Calculated electron affinity and ionisation energy for films with (110) faces

We calculated electron affinity and ionisation energy for 8 films with (110) faces with RPBE, running GPAW. The values follow. All calculations use structures relaxed with LDA.

| crystal | crystal structure | film | electron affinity (eV) | ionisation energy (eV) |
|---|---|---|---|---|
| TiO2(110) | P4_2/mnm | 12.9 Å | 5.032 | 7.2 |
| InSb(110) | zinc blende | 6.8 Å | 4.165 | 4.3 |
| Ta2O5(110) | Cmmm | 7.3 Å | 3.861 | 6.5 |
| PbTe(110) | rock salt | 18.1 Å | 3.575 | 4.3 |
| ScAl2GaN4(110) | – | 8 Å, Ga at the surface | 3.356 | 4.7 |
| ScAlN2(110) | – | 8 Å, Sc at the surface | 1.970 | 3.4 |
| LuScAl2N4(110) | – | 8 Å, Lu at the surface | 1.676 | 2.2 |
| YScAl2N4(110) | – | 8 Å, Y at the surface | 1.559 | 1.7 |

Crystals with a higher ionisation energy mostly have a larger electron affinity as well. An exception is ScAl2GaN4(110). Its ionisation energy, 4.7 eV, is higher than that of InSb(110), 4.3 eV, but its electron affinity, 3.356 eV, is smaller than the 4.165 eV of InSb(110).